### Table of minimum direct gap and effective electron mass for crystals that contain lead

Listed below are the calculated minimum direct gap and effective electron mass of 7 crystals that contain lead. The calculations were done with LDA in PySCF. All structures were taken from an earlier relaxation with PBEsol. The mean atomic mass in the table is not a result of the calculations. It follows directly from the chemical formula.

```
crystal           structure  minimum direct gap (eV)  electron mass (mₑ)  mean atomic mass (u)
TlPbI2Br             P4/mmm                    0.859                0.12                 149.1
PbTe              rock salt                    0.628                0.12                 167.4
TlPbI3     cubic perovskite                    0.993                0.13                 158.5
CsPbBr3    cubic perovskite                    1.498                0.20                 116.0
TlPbI2Br             P2_1/m                    1.562                0.28                 149.1
PbF2               fluorite                    4.346                0.66                  81.7
ZrTiPb2O6              P4mm                    1.992                0.80                  64.9
```

In most cases, a larger effective electron mass goes together with a larger minimum direct gap. A comparison of ZrTiPb2O6 with PbF2 runs against this tendency: ZrTiPb2O6 has a larger effective electron mass (0.80 mₑ against 0.66 mₑ), and yet its minimum direct gap, 1.992 eV, is smaller than the 4.346 eV of PbF2.